This entry records calculated density, maximum atomic spin moment and volume per atom for 9 crystals that contain cobalt. All values were obtained with LDA as implemented in Quantum ESPRESSO 7.5.

| crystal | structure | density (g/cm³) | max. spin moment of an atom (μB) | volume per atom (Å³) |
|---|---|---|---|---|
| Co2IBr3 | P-6m2 | 5.8 | 1.099 | 23.21 |
| CoNi2Cu | Cmmm | 9.7 | 1.591 | 10.22 |
| FeCoB | Ima2 | 8.4 | 1.733 | 8.28 |
| Co3Ni3Pt2 | P4mm | 13.6 | 1.755 | 11.33 |
| CoNi6Pt7 | C2/m | 16.8 | 1.931 | 12.51 |
| CdCoF4 | P4/mmm | 6.2 | 2.564 | 10.95 |
| Fe2Co | Cmmm | 8.9 | 2.588 | 10.61 |
| Fe4Co3Pd | Im-3m | 9.3 | 2.688 | 11.26 |
| TiMnCo2 | Heusler | 8.0 | 2.752 | 11.45 |

Of the crystals in the table, TiMnCo2 has the largest maximum atomic spin moment (2.752 μB) and Co2IBr3 the smallest (1.099 μB). No clear relation between the maximum atomic spin moment and the volume per atom is apparent in this table.